### Table of formation energy, mean nearest-neighbour distance and Debye temperature for crystals that contain titanium

All 9 crystals that contain titanium in the table were calculated in UPET with PET-OMat-S, and the formation energy, mean nearest-neighbour distance and Debye temperature given are the resulting values.

| crystal | structure | formation energy (eV/atom) | mean nearest-neighbour distance (Å) | elastic Debye temperature (K) |
|---|---|---|---|---|
| Ti6AgAu | Fm-3m | -0.0913 | 2.8843 | 249.8 |
| Ti2FeNiSn2 | P-4m2 | -0.3219 | 2.5795 | 300.5 |
| HfTiTe2 | P-62m | -0.6375 | 2.8496 | 308.0 |
| Ti3Ga | I4/mmm | -0.3162 | 2.7695 | 412.9 |
| Ti3NbMn4 | C2/m | -0.2633 | 2.5820 | 425.1 |
| TiNbCo4 | R-3m | -0.2336 | 2.4749 | 501.7 |
| Ti4Al7Rh | Pmmm | -0.4903 | 2.7529 | 512.7 |
| HfTiNbVN4 | P2/m | -1.3672 | 2.1772 | 604.3 |
| HfTi2Nb2C2N3 | Imm2 | -1.1681 | 2.1872 | 644.1 |

Of all the entries, HfTi2Nb2C2N3 comes out with the highest Debye temperature (644.1 K) and Ti6AgAu with the lowest Debye temperature (249.8 K). On the whole, crystals with a larger mean nearest-neighbour distance have a lower Debye temperature, though the trend is not strict. Comparing Ti3Ga and Ti2FeNiSn2 shows an exception. The mean nearest-neighbour distance is larger for Ti3Ga (2.7695 Å) than for Ti2FeNiSn2 (2.5795 Å). The Debye temperature, however, is higher for Ti3Ga (412.9 K) than for Ti2FeNiSn2 (300.5 K). The mean Debye temperature is 543.8 K for the 4 crystals that contain niobium and 356.8 K for all the others. Bear in mind that such calculations cannot tell us whether each of these crystals can be made, and some exist only on paper.